**Crystals that contain mercury, elastic constant C12 and density**

This table holds the calculated elastic constant C12 and density of 6 crystals that contain mercury. The calculations were done in SIESTA 5.4.2 at the PBE+D3(BJ) level. Unlike the other columns, the mean atomic mass is simply worked out from the formula.

```
crystal      structure  mean atomic mass (u)  C12 (GPa)  density (g/cm³)
ZnHgTeSe          P3m1                   118       44.9             6.70
ZnCdHgSe3         P3m1                   103       40.6             6.18
ZnCdHgS3          P3m1                    79       46.7             5.51
ZnHgS2            P3m1                    83       51.8             6.01
MgZnHg2Te4         I-4                   125       37.1             6.26
MgZnCdHgTe4        I-4                   114       36.5             5.74
```

On the whole, a higher mean atomic mass tends to come with a lower elastic constant C12. This does not hold for ZnHgTeSe and ZnCdHgSe3. The mean atomic mass of ZnHgTeSe is higher (118 u against 103 u), but its elastic constant C12 of 44.9 GPa is higher than the 40.6 GPa of ZnCdHgSe3. The 3 crystals that contain tellurium have a mean elastic constant C12 of 39.5 GPa, while the others average 46.4 GPa. ZnHgS2 has the highest elastic constant C12 of all entries (51.8 GPa), while MgZnCdHgTe4 has the lowest (36.5 GPa).